**Calculated surface energy and mean nearest-neighbour distance of films with (100) faces that contain oxygen**

The surface energy and mean nearest-neighbour distance given below for 10 films with (100) faces that contain oxygen were obtained from PET-MAD-S 1.6 calculations performed with UPET.

| crystal | crystal structure | film | surface energy (J/m²) | mean nearest-neighbour distance (Å) |
|---|---|---|---|---|
| ZrO2(100) | P4_2/nmc | 5.4 Å | 1.9 | 2.07 |
| HfO2(100) | P4_2/mnm | 4.9 Å | 1.5 | 1.96 |
| Ba2PdO3(100) | Immm | 9.7 Å | 1.3 | 2.20 |
| Sr2ZrTiO6(100) | I4/m | 11.2 Å | 1.2 | 2.05 |
| GeO2(100) | rutile | 11.1 Å | 1.2 | 1.85 |
| Ca4As2O(100) | I4/mmm | 6.7 Å | 1.1 | 2.56 |
| ZrTiO4(100) | I-4m2 | 5.9 Å | 0.9 | 1.89 |
| AlGaO3(100) | C2/m | 11.7 Å | 0.8 | 1.84 |
| Lu4S5O(100) | C2 | 4.9 Å | 0.7 | 2.45 |
| LaZnSbO(100) | P4/nmm | 4.2 Å | 0.7 | 2.43 |

We find no consistent trend linking the surface energy to the mean nearest-neighbour distance among the entries listed. Across the table, the mean nearest-neighbour distance is largest for Ca4As2O(100) (2.56 Å) and smallest for AlGaO3(100) (1.84 Å). A similar mean nearest-neighbour distance does not imply a similar surface energy: ZrO2(100) and Sr2ZrTiO6(100) have a mean nearest-neighbour distance of 2.07 Å and 2.05 Å respectively, whereas their surface energies are 1.9 J/m² and 1.2 J/m².